Tabulated are calculated band gap and formation energy (PBEsol, VASP 6.6.1) for 12 crystals of space group Pm that contain nitrogen. Unlike the other columns, the mean atomic mass is fixed by the formula alone.

```json
[
  {"crystal": "In6Sb5N", "band gap (eV)": 0.000, "formation energy (eV/atom)": 0.070, "mean atomic mass (u)": 109},
  {"crystal": "ZrHfN", "band gap (eV)": 0.000, "formation energy (eV/atom)": -1.405, "mean atomic mass (u)": 95},
  {"crystal": "TaNbN2", "band gap (eV)": 0.000, "formation energy (eV/atom)": -1.369, "mean atomic mass (u)": 75},
  {"crystal": "Zr2Hf2Nb2C3N3", "band gap (eV)": 0.000, "formation energy (eV/atom)": -1.375, "mean atomic mass (u)": 67},
  {"crystal": "MgGaInSnN4", "band gap (eV)": 0.514, "formation energy (eV/atom)": -0.356, "mean atomic mass (u)": 48},
  {"crystal": "ZnAl2SnN4", "band gap (eV)": 0.781, "formation energy (eV/atom)": -0.730, "mean atomic mass (u)": 37},
  {"crystal": "Sc2AlGa3N6", "band gap (eV)": 0.590, "formation energy (eV/atom)": -0.948, "mean atomic mass (u)": 34},
  {"crystal": "Zn3Al2Si3N8", "band gap (eV)": 1.941, "formation energy (eV/atom)": -0.962, "mean atomic mass (u)": 28},
  {"crystal": "GaB2AsN4", "band gap (eV)": 0.000, "formation energy (eV/atom)": -0.198, "mean atomic mass (u)": 28},
  {"crystal": "Na2Li2ScNbN4", "band gap (eV)": 0.894, "formation energy (eV/atom)": -0.863, "mean atomic mass (u)": 25},
  {"crystal": "TiSi5N8", "band gap (eV)": 2.123, "formation energy (eV/atom)": -1.240, "mean atomic mass (u)": 21},
  {"crystal": "B4PN3", "band gap (eV)": 0.701, "formation energy (eV/atom)": -0.678, "mean atomic mass (u)": 15}
]
```

Crystals with a larger band gap mostly have a lower mean atomic mass. An exception is MgGaInSnN4: its band gap is larger than that of GaB2AsN4 (0.514 eV against 0.000 eV), yet its mean atomic mass is higher (48 u against 28 u).